The table below lists the effective hole mass and minimum direct gap of 9 crystals of space group P3m1 that contain phosphorus, all calculated with PBEsol in VASP 6.6.1.

| crystal | hole mass (mₑ) | minimum direct gap (eV) |
|---|---|---|
| YGaP2 | 1.28 | 1.11 |
| AlGa7P8 | 0.28 | 1.34 |
| Al2InSbP2 | 0.22 | 0.48 |
| Ga6AsP5 | 0.21 | 1.26 |
| CaMg2BiP | 0.20 | 0.63 |
| CaZn2AsP | 0.18 | 0.66 |
| Ca2Mg4Bi3P | 0.14 | 0.48 |
| Ga4As3P | 0.12 | 0.63 |
| AlIn2As2P | 0.10 | 0.47 |

There is a general tendency for the effective hole mass to be larger where the minimum direct gap is larger. A counterexample is CaZn2AsP, whose minimum direct gap (0.66 eV) is larger than that of Al2InSbP2 (0.48 eV) but whose effective hole mass (0.18 mₑ) is smaller than the value for Al2InSbP2 (0.22 mₑ). Across the table, the effective hole mass ranges from 0.10 mₑ for AlIn2As2P to 1.28 mₑ for YGaP2.